## Formation energy, density and volume per atom for a set of crystals that contain arsenic

Listed are 10 crystals that contain arsenic together with their formation energy, density and volume per atom. The values were calculated in VASP with PBE. The mean atomic mass is included for reference. It is derived from the composition, not calculated.

```
crystal             formation energy (eV/atom)  mean atomic mass (u)  density (g/cm³)  volume per atom (Å³)
Sb2AsP (P2_13)                           0.278                 87.35             4.97                29.169
Al3Ga2Sb2As3 (R3m)                      -0.293                 68.87             4.37                26.175
AlGaInAs3 (P3m1)                        -0.323                 72.72             4.72                25.591
Hg4As2S (P4/mmm)                         0.196                140.61             9.10                25.660
MgPtAs2 (R3m)                           -0.111                 92.31             6.24                24.575
Al6GaSbAs6 (Imm2)                       -0.405                 57.35             3.89                24.480
AlInAsN (R3m)                           -0.360                 57.68             5.34                17.952
In5BAs4P2 (P1)                          -0.061                 78.88             4.93                26.591
GaIn4As3N2 (R3m)                         0.036                 78.18             5.74                22.601
AlGa3SbAs3 (Cm)                         -0.306                 72.83             4.79                25.261
```

In general, a higher mean atomic mass goes together with a higher density in this set, although the relation is not strict. One departure from this pattern concerns AlGa3SbAs3 and AlInAsN. The mean atomic mass of AlGa3SbAs3 is higher (72.83 u against 57.68 u), while its density is lower (4.79 g/cm³ against 5.34 g/cm³). For AlGa3SbAs3, the volume per atom is 25.261 Å³, while for AlInAsN it is 17.952 Å³. This difference accounts for the lower density of AlGa3SbAs3, despite its heavier atoms. Sb2AsP and GaIn4As3N2 likewise depart from the tendency: Sb2AsP has the higher mean atomic mass (87.35 u against 78.18 u), but its density of 4.97 g/cm³ is lower than that of GaIn4As3N2, which is 5.74 g/cm³. A larger volume per atom, 29.169 Å³ against 22.601 Å³, makes Sb2AsP less dense than GaIn4As3N2, although the atoms of Sb2AsP are heavier on average. The highest density in the table belongs to Hg4As2S (9.10 g/cm³), the lowest to Al6GaSbAs6 (3.89 g/cm³). Of the crystals listed, 5 contain aluminium. Their density averages 4.62 g/cm³, while the remaining crystals average 6.20 g/cm³.